VASP was used with SOGGA11-X to calculate band gaps. The calculations cover 8 crystals of four elements. The table below gives the results. Structure relaxation was done in a separate step with PBEsol. The mean atomic mass is not a calculated result. It follows directly from the chemical formula.

| crystal | mean atomic mass (u) | band gap (eV) |
|---|---|---|
| Pb3TeSeS (P3m1) | 143.4 | 2.1 |
| Zn3PbSe2S2 (Cmm2) | 78.2 | 3.2 |
| Ge3TeSeS (Cm) | 76.1 | 1.9 |
| Zn3SnSe2S2 (Cmm2) | 67.1 | 2.7 |
| Zn3CdSe2S2 (Cmm2) | 66.3 | 4.3 |
| Rb2KTa3O9 (P3m1) | 59.8 | 5.7 |
| MgZn3Se2S2 (Cmm2) | 55.3 | 4.9 |
| Rb2KNb3O9 (P3m1) | 42.2 | 5.8 |

For Rb2KNb3O9, the band gap is 5.8 eV. No other crystal in the table reaches this value. At the other end, Ge3TeSeS has the smallest band gap, 1.9 eV. Crystals with a larger band gap mostly have a lower mean atomic mass. Pb3TeSeS and Ge3TeSeS are an example of an exception. Although the band gap of Pb3TeSeS is larger, at 2.1 eV against 1.9 eV, its mean atomic mass is higher, at 143.4 u against 76.1 u.